VASP 6.6.1 calculations at the PBE+D3(BJ) level gave the transverse speed of sound, elastic constant C44 and Young's modulus of 11 elemental crystals shown in the table.

| crystal | structure | transverse speed of sound (km/s) | C44 (GPa) | Young's modulus (GPa) |
|---|---|---|---|---|
| C | diamond | 12.2 | 574 | 1134.5 |
| Ge | diamond | 3.0 | 56 | 110.0 |
| Te | P3_221 | 1.9 | 48 | 59.2 |
| Se | P3_121 | 1.9 | 37 | 46.5 |
| S | P3_121 | 2.0 | 12 | 23.4 |
| S | Pm-3m | 2.4 | 12 | 54.4 |
| In | I4/mmm | 0.8 | 13 | 12.9 |
| Sn | diamond | 1.9 | 26 | 52.9 |
| Te | P3_121 | 1.9 | 48 | 59.2 |
| As | Pm-3m | 2.6 | 25 | 108.2 |
| Sb | R-3m | 2.1 | 45 | 74.0 |

The Young's modulus ranges from 12.9 GPa for In to 1134.5 GPa for C. There is a tendency for the Young's modulus to be higher in crystals whose transverse speed of sound is higher. The trend is broken by S (P3_121) and Te (P3_221). With 2.0 km/s, S (P3_121) has a higher transverse speed of sound than Te (P3_221) with 1.9 km/s, but the Young's modulus of S (P3_121) (23.4 GPa) is lower than that of Te (P3_221) (59.2 GPa).